Gathered in the table are 8 crystals that contain gallium, together with their minimum direct gaps as calculated with VASP using PBE0. The structures had been optimised beforehand with PBE, a different method from that of the present calculations. Unlike the other entries, the mean atomic mass is taken from the formula rather than from the calculations.

```
crystal,structure,mean atomic mass (u),minimum direct gap (eV)
Ga5Sb2As3,Imm2,81.7,1.02
Ga3BAs4,P-43m,65.0,1.99
GaInP2,P-4m2,61.6,2.26
Ga2AsP,P-4m2,61.3,2.37
GaP,wurtzite,50.3,2.78
AlGa2N3,P-3m1,34.7,4.53
GaAlN2,P-4m2,31.2,4.68
AlGaBN3,P3m1,24.9,5.31
```

At one end of the range of minimum direct gaps stands AlGaBN3 with 5.31 eV, at the other Ga5Sb2As3 with 1.02 eV. Whichever crystal ranks highest by minimum direct gap ranks lowest by mean atomic mass, and this inversion holds throughout the table.